### Films that contain rubidium: electron affinity, band gap and ionisation energy

For 6 films that contain rubidium, I calculated the electron affinity, band gap and ionisation energy with SCAN, using VASP 6.6.1. The values are collected below. These values refer to structures relaxed beforehand with PBEsol.

| crystal | crystal structure | film | electron affinity (eV) | band gap (eV) | ionisation energy (eV) |
|---|---|---|---|---|---|
| RbBr(001) | rock salt | 17.0 Å | 1.201 | 4.93 | 6.14 |
| RbLiSe(100) | P4/nmm | 6.8 Å | 1.799 | 2.37 | 4.17 |
| Rb2S(010) | Pnma | 10.1 Å | 0.938 | 2.02 | 2.96 |
| RbGeCl3(100) | P2_1/m | 5.5 Å | 2.327 | 4.29 | 6.62 |
| Rb2PdCl6(111) | Fm-3m | 22.7 Å | 5.468 | 1.55 | 7.02 |
| RbNaLi2O2(100) | Pmn2_1 | 6.9 Å | 1.237 | 1.78 | 3.01 |

There is a general tendency for the ionisation energy to be higher in crystals whose electron affinity is larger, with some departures. This does not hold for RbLiSe(100) and RbBr(001). Although the electron affinity of RbLiSe(100) is larger (1.799 eV compared with 1.201 eV), its ionisation energy is lower (4.17 eV compared with 6.14 eV). Of the crystals listed, Rb2PdCl6(111) has the highest ionisation energy, at 7.02 eV, while Rb2S(010) has the lowest, at 2.96 eV.